## Calculated volume per atom, maximum zone-centre phonon frequency without LO shift and minimum optical phonon frequency of crystals of space group P3m1

We report the volume per atom, maximum zone-centre phonon frequency without LO shift and minimum optical phonon frequency of 17 crystals of space group P3m1. The values were obtained from SevenNet-l3i5+D3(BJ) calculations in SevenNet. The column for mean atomic mass is derived from the formula, not from the calculations.

| crystal | mean atomic mass (u) | volume per atom (Å³) | max. phonon at Γ, no LO shift (cm⁻¹) | min. optical phonon at Γ (cm⁻¹) |
|---|---|---|---|---|
| CaZrO3 | 35.9 | 12.733 | 624.59 | 160.24 |
| LuYO3 | 62.4 | 13.042 | 512.89 | 115.86 |
| HfSiC2 | 57.6 | 13.290 | 859.23 | 138.70 |
| AlCuNCl | 35.0 | 13.665 | 686.27 | 77.66 |
| LaScO3 | 46.4 | 13.809 | 562.94 | 123.87 |
| LaLuO3 | 72.4 | 14.386 | 516.54 | 93.35 |
| ScIn3N4 | 55.7 | 15.336 | 574.51 | 62.58 |
| Zn2PCl | 49.3 | 22.529 | 351.30 | 59.77 |
| ZnHgS2 | 82.5 | 22.607 | 329.49 | 40.24 |
| SiPbP2 | 74.3 | 24.711 | 505.15 | 37.24 |
| Zn2Cd5HgSe8 | 95.3 | 27.351 | 206.29 | 14.49 |
| BeCd3Te2Se2 | 94.9 | 28.424 | 389.30 | 23.58 |
| AlIn2Sb2As | 95.8 | 30.865 | 338.69 | 27.35 |
| MgZn2Cd3Te6 | 104.8 | 32.345 | 255.63 | 17.28 |
| CdPb2I6 | 143.1 | 39.446 | 128.76 | 10.37 |
| HgPb2I6 | 152.9 | 39.596 | 124.68 | 10.09 |
| CaPb2I6 | 135.1 | 41.084 | 180.99 | 10.97 |

A higher minimum optical phonon frequency generally goes with a higher maximum zone-centre phonon frequency without LO shift, although not in every case. A departure from this pattern appears for LuYO3 and ScIn3N4. The minimum optical phonon frequency is higher for LuYO3 (115.86 cm⁻¹) than for ScIn3N4 (62.58 cm⁻¹), yet the maximum zone-centre phonon frequency without LO shift is lower for LuYO3 (512.89 cm⁻¹) than for ScIn3N4 (574.51 cm⁻¹). The same kind of deviation occurs for LaScO3 and AlCuNCl. LaScO3 shows the higher minimum optical phonon frequency of the two, 123.87 cm⁻¹ compared with 77.66 cm⁻¹. Its maximum zone-centre phonon frequency without LO shift is still lower than that of AlCuNCl, 562.94 cm⁻¹ compared with 686.27 cm⁻¹. Separating the 3 crystals that contain iodine from the rest gives mean maximum zone-centre phonon frequency without LO shift values of 144.81 cm⁻¹ and 479.49 cm⁻¹, respectively. Across the table, the maximum zone-centre phonon frequency without LO shift spans from 124.68 cm⁻¹ for HgPb2I6 up to 859.23 cm⁻¹ for HfSiC2. These calculations do not establish that every crystal considered here can be made. Some are known only on paper.